The table below lists the ionisation energy, band gap and electron affinity of 11 sheets that contain hafnium, all calculated with PBE+D3(BJ) in GPAW 26.7.0.

| crystal | form | ionisation energy (eV) | band gap (eV) | electron affinity (eV) |
|---|---|---|---|---|
| ZrHfSeS3 | single layer | 6.0 | 0.814 | 5.2 |
| HfS2 | 5 layers | 6.2 | 1.002 | 5.2 |
| HfPtSe4 | single layer | 5.2 | 0.604 | 4.6 |
| ZrHfSe2S2 | 3 layers | 5.7 | 0.508 | 5.2 |
| Zr2Hf3S10 | 2 layers | 6.3 | 1.037 | 5.3 |
| Hf3TiSe7S | 2 layers | 5.5 | 0.306 | 5.2 |
| HfSeS | parallel, S over Hf | 5.7 | 0.566 | 5.1 |
| HfSe2 | turned 180°, Se over Se | 6.1 | 0.609 | 5.5 |
| Zr3HfS8 | single layer | 6.4 | 1.097 | 5.3 |
| ZrHf2S6 | single layer | 6.4 | 1.150 | 5.2 |
| LiHf2CuSe5 | single layer | 4.6 | 0.391 | 4.2 |

If we compare two crystals, the one with the higher ionisation energy will in most cases also have the larger band gap. ZrHfSe2S2 and HfPtSe4 go against the tendency. Although the ionisation energy of ZrHfSe2S2 is higher (5.7 eV versus 5.2 eV), its band gap is smaller than that of HfPtSe4 (0.508 eV versus 0.604 eV). Of all the crystals in the table, ZrHf2S6 has the largest band gap, 1.150 eV, and Hf3TiSe7S the smallest, 0.306 eV.